We ran SCAN+rVV10 calculations in VASP on 9 crystals that contain oxygen, and what you see in the table are the resulting effective electron mass and band gap.

| crystal | structure | electron mass (mₑ) | band gap (eV) |
|---|---|---|---|
| MgHfO3 | R-3 | 2.109 | 5.6 |
| La2AlInO6 | R-3 | 0.865 | 4.9 |
| KNbO3 | R3m | 0.749 | 2.7 |
| YGaO3 | R-3c | 0.524 | 4.9 |
| Ba4CdO5 | I4/m | 0.417 | 2.6 |
| Mg2GeSnO6 | C2/m | 0.287 | 3.1 |
| LaTaSn2O6 | Fm-3m | 0.278 | 1.5 |
| AlGa2InO6 | Cm | 0.267 | 2.8 |
| SrCaSn2O6 | P4/mmm | 0.234 | 2.4 |

A crystal with a larger band gap here usually also has a larger effective electron mass, though it isn't a strict rule. If you compare Mg2GeSnO6 with KNbO3, it goes against the trend. Mg2GeSnO6 has the larger band gap (3.1 eV against 2.7 eV), and still its effective electron mass (0.287 mₑ) is smaller than that of KNbO3 (0.749 mₑ). Among these crystals, MgHfO3 has the largest effective electron mass, 2.109 mₑ, while SrCaSn2O6 has the smallest, 0.234 mₑ.